Computed mean nearest-neighbour distance, surface energy and work function of films that contain cerium

We ran PBEsol calculations in the unnamed code on 7 films that contain cerium, and the table shows the resulting mean nearest-neighbour distance, surface energy and work function.

\begin{tabular}{lrrrrr}
\hline
crystal & crystal structure & film & mean nearest-neighbour distance (Å) & surface energy (J/m²) & work function (eV) \\
\hline
Ce2AsN(11-20) & R-3m & 7.5 Å & 2.4479 & 1.3 & 2.786 \\
CeAl3(111) & Cu3Au type & 5.0 Å & 2.8500 & 1.3 & 3.338 \\
CeGaNi2As(100) & I4mm & 8.1 Å & 2.4271 & 1.5 & 4.016 \\
CeNiAs(11-20) & P6\_3/mmc & 8.1 Å & 2.4959 & 1.6 & 3.483 \\
CeCu2SiGe(100) & I4mm & 4.1 Å & 2.4660 & 1.7 & 3.983 \\
CeB6(111) & Pm-3m & 7.1 Å & 1.7978 & 1.8 & 4.248 \\
CeCo2Si2(100) & I4/mmm & 3.9 Å & 2.2057 & 1.9 & 3.985 \\
\hline
\end{tabular}

Of all the crystals in the table, CeAl3(111) has the largest mean nearest-neighbour distance at 2.8500 Å, while CeB6(111) has the smallest at 1.7978 Å. Crystals with a larger mean nearest-neighbour distance mostly have a smaller work function, although the trend is not strict. One exception to this is CeNiAs(11-20), which has a larger mean nearest-neighbour distance than Ce2AsN(11-20) (2.4959 Å against 2.4479 Å), yet its work function of 3.483 eV is larger than the 2.786 eV of Ce2AsN(11-20). Ce2AsN(11-20) and CeGaNi2As(100) match closely in mean nearest-neighbour distance (2.4479 Å versus 2.4271 Å) but are well apart in work function, where Ce2AsN(11-20) has 2.786 eV and CeGaNi2As(100) has 4.016 eV.